Point defects in crystals that contain selenium: gap between filled and empty levels and maximum atomic spin moment

Here are gap between filled and empty levels and maximum atomic spin moment for 8 point defects in crystals that contain selenium. Every value was calculated with r2SCAN, using VASP 6.6.1.

```
crystal      crystal structure                                      defect  gap between filled and empty levels (eV)  max. spin moment of an atom (μB)
Sb2Se3                       –                              16.7% I, sheet                                      0.39                               0.3
Zn4Hg2TeSe5               P3m1                                    16.7% Tl                                      0.00                               0.2
Bi2SeO2                 I4/mmm                                    3.85% Ru                                      0.64                               3.5
Cs2Se                     Pnma  Cs vacancy (3-fold site), cell of 23 atoms                                      0.00                               0.1
Na2MgSe2                  Ibam                   P-doped, cell of 30 atoms                                      0.78                               0.3
TaCu3Se4                 P-43m                Ta vacancy, cell of 31 atoms                                      0.00                               0.1
MoSe2                        –                               25% Fe, sheet                                      0.05                               2.6
SnSe                 rock salt         Sn-on-Se antisite, cell of 32 atoms                                      0.00                               0.0
```

Bi2SeO2 with 3.85% Ru has the largest maximum atomic spin moment here (3.5 μB), and the Sn-on-Se antisite in SnSe the smallest (0.0 μB). In general, a larger maximum atomic spin moment comes with a larger gap between filled and empty levels in this table. An exception shows up with MoSe2 with 25% Fe, whose maximum atomic spin moment of 2.6 μB is larger than that of P-doped Na2MgSe2 (0.3 μB). Its gap between filled and empty levels, 0.05 eV, is nonetheless smaller than the 0.78 eV of P-doped Na2MgSe2.